Crystals that contain cadmium and their band gaps

The table lists 6 crystals that contain cadmium together with their band gaps, as calculated with LDA in GPAW. For the geometry, we relied on structures relaxed earlier with r2SCAN. The mean atomic mass is not a calculated result. It follows directly from the formula.

\begin{tabular}{lrrr}
\hline
crystal & structure & band gap (eV) & mean atomic mass (u) \\
\hline
CdTiO3 & Pna2\_1 & 2.25 & 41.7 \\
In2CdS4 & Ama2 & 0.85 & 67.2 \\
Cd12TeSe2S9 & P31m & 0.25 & 80.1 \\
CdAg2SnSe4 & I-42m & 0.00 & 95.3 \\
Cd2HgTe2Se & P3m1 & 0.00 & 126.6 \\
CdAuSn & P6\_3/mmc & 0.00 & 142.7 \\
\hline
\end{tabular}

Where the band gap is larger, the mean atomic mass is usually lower. For the 3 crystals that contain selenium, the band gap comes to 0.08 eV on average, against 1.03 eV for the remaining ones.

As a caveat, this kind of calculation does not show which of these crystals can be made, and some exist only on paper.